Films that contain phosphorus, ionisation energy and minimum direct gap

I calculated the ionisation energy and minimum direct gap of 10 films that contain phosphorus with PBE, using the unnamed code, and collected the results in the table below.

| crystal | crystal structure | film | ionisation energy (eV) | minimum direct gap (eV) |
|---|---|---|---|---|
| In6SbAs2P3(10-10) | P31m | 6.5 Å | 5.160 | 1.265 |
| Al2Ga3AsP4(11-20) | R3m | 3.9 Å | 5.699 | 2.074 |
| In5Sb3P2(110) | – | 12 Å, P at the surface | 4.747 | 0.266 |
| Al2PN(11-20) | P3m1 | 10.5 Å | 5.027 | 0.970 |
| Ga4SbAsP2(11-20) | R3m | 10.2 Å | 4.844 | 0.820 |
| AlInP2(11-20) | R3m | 8.1 Å | 5.544 | 1.748 |
| Ba3P4(010) | Fdd2 | 9.2 Å | 2.762 | 0.598 |
| K4ZnP2(11-20) | R-3m | 8.5 Å | 2.773 | 0.273 |
| GaP(11-20) | wurtzite | 7.8 Å | 5.552 | 1.976 |
| AlTlAsP(010) | Pm | 14.6 Å | 5.075 | 0.723 |

On the whole, a higher ionisation energy goes with a larger minimum direct gap in this table. Compare In5Sb3P2(110) with Ba3P4(010). With 4.747 eV against 2.762 eV, In5Sb3P2(110) has a higher ionisation energy, yet its minimum direct gap of 0.266 eV is smaller than the 0.598 eV of Ba3P4(010). Of all the crystals here, Al2Ga3AsP4(11-20) has the largest minimum direct gap (2.074 eV) and In5Sb3P2(110) the smallest minimum direct gap (0.266 eV). For the 3 crystals that contain gallium, the minimum direct gap averages 1.623 eV, against 0.835 eV for the remaining ones.